**Elastic constant C33, elastic constant C13 and Poisson's ratio across a set of crystals that contain gallium**

This section collects the elastic constant C33, elastic constant C13 and Poisson's ratio of 6 crystals that contain gallium. Every value was obtained from PET-OMAD-S calculations carried out in UPET.

```
crystal,C33 (GPa),C13 (GPa),Poisson's ratio
GaIn4As5 (I-4m2),75.6,43.37,0.295
Al2Ga5As4P3 (R3m),140.1,35.73,0.264
AlGa3In2N6 (P3m1),323.1,93.31,0.294
AlGa4InN6 (P3m1),349.3,89.80,0.278
YGaIn2N4 (I4/mmm),359.5,127.58,0.250
Sc3GaIn3N7 (R3m),369.4,94.21,0.255
```

In these crystals, a higher Poisson's ratio generally goes along with a lower elastic constant C33. The trend does not hold for every pair. For AlGa3In2N6 the Poisson's ratio is 0.294, higher than the 0.264 of Al2Ga5As4P3, but the elastic constant C33 of AlGa3In2N6 is 323.1 GPa, which is higher than the 140.1 GPa found for Al2Ga5As4P3. The two ends of the range in Poisson's ratio are marked by GaIn4As5, with 0.295, and by YGaIn2N4, with 0.250.